**Calculated change in volume per atom, distance to the site's neighbours and maximum gap near the Fermi level for silicon-doped crystals that contain tellurium**

The change in volume per atom, distance to the site's neighbours and maximum gap near the Fermi level shown here for 6 silicon-doped crystals that contain tellurium come from r2SCAN+rVV10 calculations run in the unnamed code.

```
crystal     crystal structure                      defect  change in volume (%)  mean distance to neighbours (Å)  max. gap near the Fermi level (eV)
Ga3InTeSe3               P3m1  Si-doped, cell of 32 atoms                   0.0                           2.3944                                 0.6
ZnAg2GeTe4                I-4  Si-doped, cell of 32 atoms                  -0.5                           2.5380                                 0.5
MgTe                 wurtzite  Si-doped, cell of 36 atoms                  -0.5                           2.7114                                 1.6
Sb2Te3                   R-3m  Si-doped, cell of 35 atoms                  -1.6                           2.9234                                 0.3
GeSb4Te7                P-3m1  Si-doped, cell of 48 atoms                  -1.8                           2.9675                                 0.2
GeBi2Te4                 R-3m  Si-doped, cell of 28 atoms                  -2.7                           2.9930                                 0.5
```

In most cases, the crystals whose change in volume per atom is larger have a smaller distance to the site's neighbours. Of all entries, Si-doped GeBi2Te4 has the largest distance to the site's neighbours, at 2.9930 Å, and Si-doped Ga3InTeSe3 the smallest, at 2.3944 Å.